### Mean nearest-neighbour distance, density and band gap of crystals of space group Fmm2

Calculated mean nearest-neighbour distance, density and band gap for 8 crystals of space group Fmm2 (rev-vdW-DF2, VASP). The mean atomic mass is not a calculated result but follows from the formula.

| crystal | mean atomic mass (u) | mean nearest-neighbour distance (Å) | density (g/cm³) | band gap (eV) |
|---|---|---|---|---|
| B8PN7 | 13.5 | 1.49 | 2.29 | 2.08 |
| Al2B3N5 | 15.6 | 1.52 | 2.50 | 2.53 |
| B8AsN7 | 16.2 | 1.50 | 2.70 | 1.78 |
| B8SbN7 | 19.1 | 1.52 | 3.04 | 0.65 |
| B3Sb2N5 | 34.6 | 1.58 | 4.68 | 0.00 |
| Cr3InCl4O4 | 39.7 | 2.12 | 3.93 | 0.93 |
| BSb | 66.3 | 2.15 | 4.80 | 0.00 |
| AlB2Sb3 | 69.0 | 2.22 | 4.56 | 0.00 |

In crystals whose mean atomic mass is higher, the mean nearest-neighbour distance is mostly larger. Compare B8AsN7 with Al2B3N5: B8AsN7 has the higher mean atomic mass (16.2 u against 15.6 u) but the smaller mean nearest-neighbour distance (1.50 Å against 1.52 Å). AlB2Sb3 has the largest mean nearest-neighbour distance, at 2.22 Å. B8PN7 has the smallest, at 1.49 Å.